I calculated electron affinity and band gap for 10 films that contain sodium with HSE06@PBE, using GPAW 26.7.0. The results are collected in the table below. Before these calculations, I had relaxed the crystal structures with r2SCAN.

| crystal | crystal structure | film | electron affinity (eV) | band gap (eV) |
|---|---|---|---|---|
| KNaTe(001) | Pnma | 13.9 Å | 1.5 | 2.535 |
| Na2Se(110) | antifluorite | 4.8 Å | 2.1 | 2.946 |
| BaNa2S2(11-20) | P-3m1 | 11.4 Å | 1.8 | 3.275 |
| NaYS2(11-20) | R-3m | 8.0 Å | 2.1 | 3.580 |
| Na2Be2O3(001) | P2_1/c | 7.4 Å | 1.4 | 4.529 |
| Na2PtH6(110) | Fm-3m | 7.7 Å | 2.2 | 4.714 |
| NaBiF6(001) | Fm-3m | 8.6 Å | 6.5 | 5.412 |
| NaBiF4(11-20) | R-3m | 4.0 Å | 1.9 | 6.018 |
| NaMgF3(001) | Pnma | 5.3 Å | 1.7 | 7.848 |
| NaBF4(001) | Cmcm | 6.9 Å | 1.1 | 9.973 |

In this table, knowing the electron affinity of a crystal tells me little about its band gap. I find the largest electron affinity for NaBiF6(001) (6.5 eV) and the smallest for NaBF4(001) (1.1 eV).